Here are 10 crystals that contain silicon. The columns show band gaps. These are calculated values. The method is r2SCAN+rVV10, and the program is VASP. The geometries were not relaxed in this step. They had been relaxed with PBEsol before. The mean atomic mass is known from the formula alone. The calculations do not produce it.

| crystal | structure | mean atomic mass (u) | band gap (eV) |
|---|---|---|---|
| SiC | P6_3mc | 20.05 | 2.577 |
| Hf2SiN4 | Imma | 63.01 | 1.457 |
| Si3SnO8 | Immm | 27.58 | 4.367 |
| LaIrSi3 | I4mm | 83.08 | 0.000 |
| Nb3IrSi4 | Pm | 72.91 | 0.000 |
| Si5Ge2 | R3m | 40.81 | 0.587 |
| TaSiC2 | P3m1 | 58.26 | 0.000 |
| SiGeN2O | Cc | 28.95 | 4.399 |
| Al4SiPb | R3m | 57.20 | 0.000 |
| NbSi2 | fluorite | 49.69 | 0.000 |

The mean atomic mass and the band gap tend to move in opposite directions. A higher mean atomic mass usually comes with a smaller band gap. An exception is Hf2SiN4 compared with NbSi2. Its mean atomic mass is higher: 63.01 u versus 49.69 u. Its band gap is larger: 1.457 eV versus 0.000 eV. SiGeN2O and SiC likewise go against the tendency. The mean atomic mass of SiGeN2O is 28.95 u, and that of SiC is 20.05 u. The higher mean atomic mass belongs to SiGeN2O. Even so, SiGeN2O has the larger band gap. Its value is 4.399 eV, compared with 2.577 eV for SiC.